The table lists the transverse speed of sound, Young's modulus, Poisson's ratio and maximum zone-centre phonon frequency without LO shift of 14 crystals that contain iron, calculated with SevenNet-l3i5 in SevenNet 0.13.0.

```
crystal      structure  transverse speed of sound (km/s)  Young's modulus (GPa)  Poisson's ratio  max. phonon at Γ, no LO shift (cm⁻¹)
CrFeB2          I4_1md                              4.25                 304.50            0.302                                   757
La2FeSiO6          P-1                              2.37                 101.43            0.389                                   735
FeRuS4            P2/m                              3.46                 171.09            0.308                                   433
Ba2Fe4Se3S3       Amm2                              1.58                  36.41            0.365                                   384
ZrFeP            P-62m                              3.09                 180.38            0.364                                   380
Mn6FeNi           Pm-3                              3.22                 224.64            0.326                                   355
FeNiIr2         P4/mmm                              2.44                 258.25            0.334                                   345
Fe3Ni8Au          Pmmm                              2.60                 179.23            0.344                                   276
Fe2Ni8PdPt          Pm                              2.58                 187.15            0.348                                   272
Mn3FeAs4            Pm                              2.54                 128.49            0.306                                   257
ScTaFeRu          P4mm                              2.09                 121.54            0.352                                   254
V6FePd            Pm-3                              2.75                 151.76            0.370                                   251
MnFeNiPt          Pmmm                              2.15                 147.98            0.343                                   230
MnFeNiPd          Pmmm                              2.26                 122.27            0.327                                   223
```

Of all entries, CrFeB2 has the highest Young's modulus, 304.50 GPa, and Ba2Fe4Se3S3 the lowest, 36.41 GPa. Where the Young's modulus is higher, the transverse speed of sound is usually higher too. Compare FeNiIr2 and FeRuS4: the Young's modulus is 258.25 GPa for FeNiIr2 and 171.09 GPa for FeRuS4, yet the transverse speed of sound of FeNiIr2, 2.44 km/s, is lower than that of FeRuS4, 3.46 km/s.